**Crystals of space group P-3m1: elastic constant C13, longitudinal speed of sound and volume per atom**

The table below lists 10 crystals of space group P-3m1. For each crystal it gives the elastic constant C13, longitudinal speed of sound and volume per atom. All values were calculated with MACE-MPA-0 in MACE 0.3.16.

```
crystal      C13 (GPa)  longitudinal speed of sound (km/s)  volume per atom (Å³)
Pt3SnTe8          39.9                                3.12                  27.0
CdPb2S3           44.5                                3.45                  24.8
InAu2BiO4         74.5                                3.64                  17.1
Ta3Nb3As4C2      166.6                                4.85                  15.5
TiAl2Ru3         139.6                                6.72                  14.0
ScIn2N3           77.6                                6.41                  12.5
Sc5InN6           80.8                                8.51                  11.8
CoCu              87.1                                5.22                  11.4
HfV2O6           209.1                                7.02                   9.9
TaAlN2           101.0                                6.84                   9.8
```

There is a tendency in the table. Crystals with a larger volume per atom generally show a lower longitudinal speed of sound. It holds for most crystals, but not necessarily for all. The trend has exceptions, and TiAl2Ru3 and CoCu are one example. TiAl2Ru3 has a larger volume per atom than CoCu (14.0 Å³ versus 11.4 Å³). Still, the longitudinal speed of sound of TiAl2Ru3 is higher (6.72 km/s versus 5.22 km/s). Here is one more case that does not follow the tendency. It concerns Sc5InN6 and TaAlN2. Sc5InN6 has a larger volume per atom than TaAlN2 (11.8 Å³ and 9.8 Å³). But Sc5InN6 has a higher longitudinal speed of sound (8.51 km/s and 6.84 km/s). The volume per atom is largest for Pt3SnTe8. Its value is 27.0 Å³. The volume per atom is smallest for TaAlN2. Its value is 9.8 Å³.